**Results for crystals that contain niobium: mean nearest-neighbour distance and density**

The following 10 crystals that contain niobium are shown with mean nearest-neighbour distance and density. The calculations used CHGNet 0.3.0 and were run in the chgnet package. The mean atomic mass comes from the chemical formula, not from the calculations.

```
crystal    structure  mean nearest-neighbour distance (Å)  density (g/cm³)  mean atomic mass (u)
NbO2F         P4/mmm                               1.9855             3.76                  36.0
LiNbO2      P6_3/mmc                               2.1514             5.49                  33.0
HfTi2NbO8       Cmmm                               2.0126             5.89                  41.3
Rb2TaNbO6       Pmm2                               2.1098             6.41                  54.1
NbC          WC type                               2.2914             7.35                  52.5
Nb2C       CdI2 type                               2.2009             7.60                  65.9
TaNb4VN6         P-6                               2.1257             8.40                  57.3
Nb7Ni6          R-3m                               2.5689             8.72                  77.1
TaNb5N6        P-62m                               2.2046             9.30                  60.8
NbRh            Pmma                               2.7356            10.05                  97.9
```

Of these crystals, NbRh has the highest density, at 10.05 g/cm³. NbO2F has the lowest density, at 3.76 g/cm³. The density and the mean atomic mass tend to go together. A higher density usually comes with a higher mean atomic mass. One exception is LiNbO2 against NbO2F. LiNbO2 has the higher density (5.49 g/cm³ against 3.76 g/cm³), but its mean atomic mass is lower: 33.0 u against 36.0 u. Density is mean atomic mass over volume per atom. The atoms of NbO2F are heavier than those of LiNbO2. But the volume per atom is 15.873 Å³, against 9.963 Å³. So NbO2F is the less dense of the two.